## Calculated density of states near the Fermi level and work function for films with (110) faces that contain vanadium

This entry collects density of states near the Fermi level and work function for 8 films with (110) faces that contain vanadium. None of the values is measured: I calculated all of them in VASP 6.6.1 with PBE. The structures used here had been relaxed beforehand with PBEsol, not with the method of the calculations themselves.

| crystal | crystal structure | film | DOS within 0.2 eV of the Fermi level (states/eV per atom) | work function (eV) |
|---|---|---|---|---|
| ZrVC2(110) | P4/mmm | 8.9 Å | 0.4 | 3.54 |
| V2N(110) | I4_1/amd | 4.2 Å | 1.2 | 3.67 |
| ScVSi4(110) | – | 8 Å, Sc at the surface | 0.7 | 3.84 |
| TiVSi4(110) | F222 | 4.0 Å | 0.7 | 3.96 |
| TaVRu2(110) | P4/mmm | 4.1 Å | 1.3 | 4.45 |
| V(110) | bcc | 10.5 Å | 1.6 | 4.77 |
| VNi2(110) | Immm | 10.2 Å | 0.9 | 4.86 |
| NbVO4(110) | I4_1md | 9.4 Å | 0.4 | 5.31 |

The work function does not follow the density of states near the Fermi level in any clear way here. I find the largest work function for NbVO4(110) and the smallest for ZrVC2(110), at 5.31 eV and 3.54 eV respectively.